The table lists the elastic constant C44 and elastic constant C11 of 17 crystals of space group P4/mmm, calculated with PBEsol in Quantum ESPRESSO.

| crystal | C44 (GPa) | C11 (GPa) |
|---|---|---|
| SrCa2AsN | 40.52 | 140.8 |
| VPt | 181.52 | 587.7 |
| YGaN2 | 104.06 | 330.2 |
| GeSnS2 | 19.54 | 109.8 |
| Sc3InN4 | 143.35 | 406.1 |
| ScGaN2 | 155.55 | 432.1 |
| HfTiC2 | 168.48 | 494.4 |
| TaMo3 | 100.23 | 466.5 |
| ZnNiCu2 | 107.92 | 229.6 |
| ZrMoCN | 121.57 | 587.6 |
| ZrHfCN | 173.11 | 514.5 |
| TiVC2 | 194.92 | 574.2 |
| Al2CuRh | 111.43 | 228.4 |
| ScInN2 | 130.11 | 383.5 |
| GeSnTe2 | 20.82 | 99.7 |
| ZrHfGe2 | 24.02 | 190.6 |
| TaMoC2 | 167.62 | 630.4 |

The elastic constant C44 ranges from 19.54 GPa for GeSnS2 to 194.92 GPa for TiVC2. Crystals with a higher elastic constant C44 tend to have a higher elastic constant C11, although not without exception.

Although the elastic constant C44 of ScGaN2 (155.55 GPa) is higher than that of ZrMoCN (121.57 GPa), the elastic constant C11 of ScGaN2 (432.1 GPa) is lower than that of ZrMoCN (587.6 GPa). The mean elastic constant C44 is 21.46 GPa over the 3 entries that contain germanium and 135.74 GPa over all other entries.